This table gathers calculated values of band gap and electron affinity for 6 films with (110) faces. The calculations used PW91 and were run in GPAW 26.7.0. Before the calculations, the structures were relaxed using r2SCAN.

```
crystal        crystal structure    film  band gap (eV)  electron affinity (eV)
SiGeO4(110)               C222_1  10.0 Å            3.8                     4.1
TiO2(110)                 rutile  16.2 Å            1.7                     5.6
SrCaOsH6(110)              F-43m   7.8 Å            1.7                     2.4
AlSb(110)            zinc blende  13.2 Å            0.8                     3.9
CdGeAs2(110)               I-42d   6.4 Å            0.5                     4.6
ZrGeTe4(110)              Cmc2_1  11.6 Å            0.5                     4.1
```

Here the band gap and the electron affinity appear largely unrelated.